We report the density of states near the Fermi level and work function of 10 films that contain silicon. Each value was calculated with PBEsol, as implemented in Quantum ESPRESSO.

| crystal | crystal structure | film | DOS within 0.2 eV of the Fermi level (states/eV per atom) | work function (eV) |
|---|---|---|---|---|
| NiPt5Si3(010) | Amm2 | 16.9 Å | 0.24 | 5.2 |
| Cu3Ag3Si2(100) | – | 7 Å, Ag at the surface | 0.36 | 4.7 |
| SiGeSn2(010) | – | 8 Å, Sn at the surface | 0.38 | 4.3 |
| SrSi2(110) | I4_1/amd | 7.8 Å | 0.47 | 3.4 |
| PdSi(010) | Pnma | 3.5 Å | 0.49 | 4.7 |
| CoSi2(111) | – | 12 Å, Si at the surface | 0.52 | 5.1 |
| TiNiSi2(100) | Pmmn | 5.8 Å | 0.54 | 4.6 |
| HfMoSi(001) | Pnma | 8.1 Å | 0.61 | 4.4 |
| Ta2VSi6(001) | C222 | 13.0 Å | 0.68 | 4.0 |
| VCoSi(010) | Pnma | 8.8 Å | 1.20 | 4.8 |

Ordering the crystals by density of states near the Fermi level does not produce a recognizable trend in the work function. The density of states near the Fermi level is highest for VCoSi(010) (1.20 states/eV per atom) and lowest for NiPt5Si3(010) (0.24 states/eV per atom).